For this part of the report, 8 crystals that contain chlorine were calculated with LAK in VASP 6.6.1, and their minimum direct gaps are given in the table. All crystals had first been relaxed with PBEsol, and these structures were then used for the calculations. The mean atomic mass was not calculated in the runs. It was worked out from the chemical formula.

```
crystal             mean atomic mass (u)  minimum direct gap (eV)
BaPCl (Cc)                         67.92                    1.260
PbCl2 (Pnma)                       92.70                    4.711
RbCl (CsCl type)                   60.46                    6.159
NaLiICl (P4/mmm)                   48.07                    5.496
Ca3NCl3 (Pm-3m)                    34.37                    1.792
Cs2AuAsCl6 (Fm-3m)                 75.04                    1.851
BaCl2 (P-62m)                      69.41                    5.152
Ag5Cl4F (I4/mmm)                   70.01                    1.840
```

I looked for a link between minimum direct gap and mean atomic mass but found none that was clear in these data.